## Band gap and ionisation energy computed for films that contain phosphorus

The data set contains 18 films that contain phosphorus. For each, the band gap and ionisation energy were calculated with LDA, using CP2K 2026.2. All calculations start from structures previously relaxed with PBEsol.

| crystal | crystal structure | film | band gap (eV) | ionisation energy (eV) |
|---|---|---|---|---|
| AlGaInSb2P(110) | C222_1 | 5.7 Å | 0.654 | 4.57 |
| Al5As4P(100) | I-4 | 8.9 Å | 0.223 | 4.88 |
| In3SbP2(100) | I-4m2 | 4.3 Å | 0.957 | 4.92 |
| Ga4SbAsP2(010) | Cm | 10.0 Å | 0.664 | 5.08 |
| AlIn2Sb2P(010) | Cm | 8.8 Å | 0.972 | 5.11 |
| AlIn4Sb2P3(11-20) | R3m | 6.4 Å | 0.371 | 5.20 |
| AlB3As2P2(010) | Cm | 8.5 Å | 0.422 | 5.29 |
| In6PN5(10-10) | P31m | 16.4 Å | 0.259 | 5.35 |
| In2PN(11-20) | P3m1 | 7.6 Å | 0.626 | 5.47 |
| Ga4InAs2P3(010) | Cm | 4.0 Å | 1.630 | 5.49 |
| Al4InAs2P3(100) | Imm2 | 4.0 Å | 1.776 | 5.69 |
| GaInP2(100) | Pmn2_1 | 6.0 Å | 1.051 | 5.71 |
| Na3PS4(001) | I-43m | 17.3 Å | 2.129 | 5.78 |
| Al4GaP5(100) | Imm2 | 7.7 Å | 1.325 | 5.82 |
| MgSiP2(110) | I-42d | 4.1 Å | 1.168 | 5.90 |
| B4PN3(010) | Cm | 4.1 Å | 1.530 | 6.39 |
| Zn2GaPN4(100) | I-4 | 8.9 Å | 0.716 | 6.52 |
| Al2Ga2P2NCl3(100) | – | 10 Å, N at the surface | 2.010 | 6.64 |

Al2Ga2P2NCl3(100) shows the highest ionisation energy in the set, 6.64 eV, while AlGaInSb2P(110) shows the lowest, 4.57 eV. In general, a larger band gap is accompanied by a higher ionisation energy, with some exceptions. Ga4InAs2P3(010) and Zn2GaPN4(100) run against the tendency: with a band gap of 1.630 eV against 0.716 eV, Ga4InAs2P3(010) has the larger band gap, whereas its ionisation energy, 5.49 eV against 6.52 eV, is lower. The 5 crystals that contain antimony have a mean ionisation energy of 4.98 eV, compared with 5.76 eV for the others.